Point defects in crystals that contain aluminium, change in volume per atom, density of states near the Fermi level and distance to the site's neighbours from calculation

For 8 point defects in crystals that contain aluminium, change in volume per atom, density of states near the Fermi level and distance to the site's neighbours were computed at the PBE level using Quantum ESPRESSO and are summarized in the table.

| crystal | crystal structure | defect | change in volume (%) | DOS within 0.4 eV of the Fermi level (states/eV per atom) | mean distance to neighbours (Å) |
|---|---|---|---|---|---|
| AlRh | CsCl type | Ga-doped, cell of 32 atoms | 1.1 | 0.4 | 2.6582 |
| Al2Pt | antifluorite | Pb-doped, cell of 24 atoms | 2.9 | 0.4 | 2.7146 |
| Al3Cu2 | R-3m | 25% Au | 5.6 | 0.3 | 2.8296 |
| Li2AlPd | F-43m | Hg-doped, cell of 32 atoms | 1.9 | 0.4 | 2.7432 |
| Al3Ni2 | R-3m | 25% Pd | 3.9 | 0.6 | 2.7271 |
| Al3In3P2N4 | P3m1 | 11.1% Ge | 1.4 | 0.1 | 2.5049 |
| Ti3Al2W3C4 | P-3m1 | 16.7% Hf | 1.6 | 0.4 | 2.2232 |
| AlCu | NiAs type | 25% Au | 7.1 | 0.3 | 2.8278 |

The data show a general trend of distance to the site's neighbours rising with change in volume per atom. For Ti3Al2W3C4 with 16.7% Hf and Ga-doped AlRh the trend does not hold: Ti3Al2W3C4 with 16.7% Hf has the larger change in volume per atom (1.6 %, 1.1 % for Ga-doped AlRh), and its distance to the site's neighbours of 2.2232 Å is smaller than the 2.6582 Å of Ga-doped AlRh. The distance to the site's neighbours ranges from 2.2232 Å for Ti3Al2W3C4 with 16.7% Hf to 2.8296 Å for Al3Cu2 with 25% Au.